## Calculated density, mean nearest-neighbour distance and minimum direct gap of crystals that contain selenium

r2SCAN+D3(BJ) calculations in VASP give the density, mean nearest-neighbour distance and minimum direct gap shown below for 16 crystals that contain selenium.

```json
[
  {"crystal": "GeAsSe", "structure": "Pnna", "density (g/cm³)": 4.89, "mean nearest-neighbour distance (Å)": 2.392, "minimum direct gap (eV)": 1.95},
  {"crystal": "W2SeS3", "structure": "Pm", "density (g/cm³)": 8.06, "mean nearest-neighbour distance (Å)": 2.423, "minimum direct gap (eV)": 1.76},
  {"crystal": "Al8Se5S3", "structure": "Cm", "density (g/cm³)": 3.09, "mean nearest-neighbour distance (Å)": 2.365, "minimum direct gap (eV)": 1.75},
  {"crystal": "W2SeS3", "structure": "Cm", "density (g/cm³)": 8.06, "mean nearest-neighbour distance (Å)": 2.424, "minimum direct gap (eV)": 1.74},
  {"crystal": "Mo4Se7S", "structure": "R3m", "density (g/cm³)": 6.65, "mean nearest-neighbour distance (Å)": 2.483, "minimum direct gap (eV)": 1.50},
  {"crystal": "W2Se3S", "structure": "P3m1", "density (g/cm³)": 8.87, "mean nearest-neighbour distance (Å)": 2.490, "minimum direct gap (eV)": 1.34},
  {"crystal": "W4TeSe7", "structure": "Pm", "density (g/cm³)": 9.25, "mean nearest-neighbour distance (Å)": 2.546, "minimum direct gap (eV)": 1.27},
  {"crystal": "In8Se5S3", "structure": "Cm", "density (g/cm³)": 5.13, "mean nearest-neighbour distance (Å)": 2.577, "minimum direct gap (eV)": 1.03},
  {"crystal": "GaInSe2", "structure": "P-6m2", "density (g/cm³)": 5.26, "mean nearest-neighbour distance (Å)": 2.539, "minimum direct gap (eV)": 1.01},
  {"crystal": "GaIn5Se4S2", "structure": "Cm", "density (g/cm³)": 5.12, "mean nearest-neighbour distance (Å)": 2.550, "minimum direct gap (eV)": 0.95},
  {"crystal": "InSe", "structure": "P6_3/mmc", "density (g/cm³)": 5.42, "mean nearest-neighbour distance (Å)": 2.644, "minimum direct gap (eV)": 0.87},
  {"crystal": "In2Se3", "structure": "P-3m1", "density (g/cm³)": 5.99, "mean nearest-neighbour distance (Å)": 2.702, "minimum direct gap (eV)": 0.84},
  {"crystal": "Bi6Te7Se2", "structure": "C2/m", "density (g/cm³)": 7.55, "mean nearest-neighbour distance (Å)": 2.991, "minimum direct gap (eV)": 0.75},
  {"crystal": "SnSeS", "structure": "R3m", "density (g/cm³)": 5.32, "mean nearest-neighbour distance (Å)": 2.674, "minimum direct gap (eV)": 0.60},
  {"crystal": "GaSb3Te2Se4", "structure": "Cm", "density (g/cm³)": 5.98, "mean nearest-neighbour distance (Å)": 2.729, "minimum direct gap (eV)": 0.58},
  {"crystal": "GeSeS", "structure": "C2/m", "density (g/cm³)": 4.76, "mean nearest-neighbour distance (Å)": 2.455, "minimum direct gap (eV)": 0.52}
]
```

A larger mean nearest-neighbour distance mostly goes with a smaller minimum direct gap. An exception: In8Se5S3 has the larger mean nearest-neighbour distance (2.577 Å against 2.455 Å for GeSeS) but a larger minimum direct gap (1.03 eV against 0.52 eV). With 2.991 Å, Bi6Te7Se2 tops the table in mean nearest-neighbour distance. At the bottom is Al8Se5S3, with 2.365 Å.